Below are mean nearest-neighbour distance and surface energy of 7 films that contain iridium. All values were calculated with SevenNet-l3i5 using SevenNet.

| crystal | crystal structure | film | mean nearest-neighbour distance (Å) | surface energy (J/m²) |
|---|---|---|---|---|
| IrRu(11-20) | R-3m | 5.4 Å | 2.6511 | 3.158 |
| Mn3Ir(10-10) | P6_3/mmc | 4.5 Å | 2.4930 | 2.164 |
| PtIrSi2(010) | P2_1/m | 3.6 Å | 2.3603 | 1.081 |
| Mn2CoIrGe2(11-20) | P-6m2 | 6.2 Å | 2.4805 | 1.453 |
| LiIr(11-20) | WC type | 4.0 Å | 2.5072 | 2.181 |
| RhIr3(100) | I4/mmm | 3.8 Å | 2.5029 | 1.434 |
| TaMnAlIr(110) | F-43m | 8.5 Å | 2.5368 | 1.778 |

- A higher surface energy tends to go with a larger mean nearest-neighbour distance in this set.
- Mn3Ir(10-10) and RhIr3(100) go against this: Mn3Ir(10-10) has the higher surface energy (2.164 J/m² against 1.434 J/m²), yet its mean nearest-neighbour distance is smaller, 2.4930 Å against 2.5029 Å.
- The surface energy is highest for IrRu(11-20) at 3.158 J/m² and lowest for PtIrSi2(010) at 1.081 J/m².